This table reports calculated elastic constant C44, volume per atom, elastic constant C33 and bulk modulus for 9 crystals of space group R3. The calculations used PET-MAD-S 1.6 in UPET.

| crystal | C44 (GPa) | volume per atom (Å³) | C33 (GPa) | bulk modulus (GPa) |
|---|---|---|---|---|
| K6NbAsSe8 | 9 | 32.1 | 28.04 | 16.69 |
| Ga2In2N3F3 | 24 | 13.6 | 108.37 | 94.32 |
| GaIn2BiO6 | 59 | 12.5 | 193.80 | 150.59 |
| MgCdSn2O6 | 54 | 12.1 | 197.11 | 152.10 |
| GeSn6C5 | 53 | 17.8 | 232.70 | 109.24 |
| LuGaIn2O6 | 69 | 12.0 | 235.54 | 177.37 |
| Li2ZrWO6 | 82 | 10.7 | 238.04 | 117.87 |
| Cd2SiGeO6 | 40 | 10.8 | 260.50 | 186.21 |
| Ru4Si3Ge | 64 | 13.4 | 278.82 | 158.53 |

Across the table, elastic constant C44 and volume per atom tend to run in opposite directions: crystals with a higher elastic constant C44 mostly have a smaller volume per atom. The tendency does not hold for Ru4Si3Ge relative to Cd2SiGeO6: with 64 GPa against 40 GPa, Ru4Si3Ge has the higher elastic constant C44, but its volume per atom of 13.4 Å³ is larger than that of Cd2SiGeO6, 10.8 Å³.